Computed minimum direct gap and lattice parameter a for crystals of space group P3m1

Let me start with what is in the table: 12 crystals of space group P3m1 and their minimum direct gap and lattice parameter a, each value from a Quantum ESPRESSO calculation with revPBE.

```
crystal	minimum direct gap (eV)	a (Å)
Mg2SeS	2.821	4.184
Al3SbAsP	0.584	4.130
GaAlP2	1.550	3.902
LaYO3	4.470	3.825
LaLuO3	4.522	3.769
LuYO3	4.363	3.621
YInO3	1.807	3.594
B3SbAsP	1.373	3.470
YAl2N3	2.639	3.310
ScAl2N3	3.119	3.228
GaAlN2	2.675	3.186
Al2GaN3	2.803	3.159
```

Nothing in the table has a minimum direct gap above that of LaLuO3, 4.522 eV, or below that of Al3SbAsP, 0.584 eV. Knowing the minimum direct gap of one of these crystals wouldn't let us guess its lattice parameter a with any confidence. Similar minimum direct gap doesn't mean similar lattice parameter a, as Mg2SeS (2.821 eV) and Al2GaN3 (2.803 eV) show with a lattice parameter a of 4.184 Å and 3.159 Å respectively.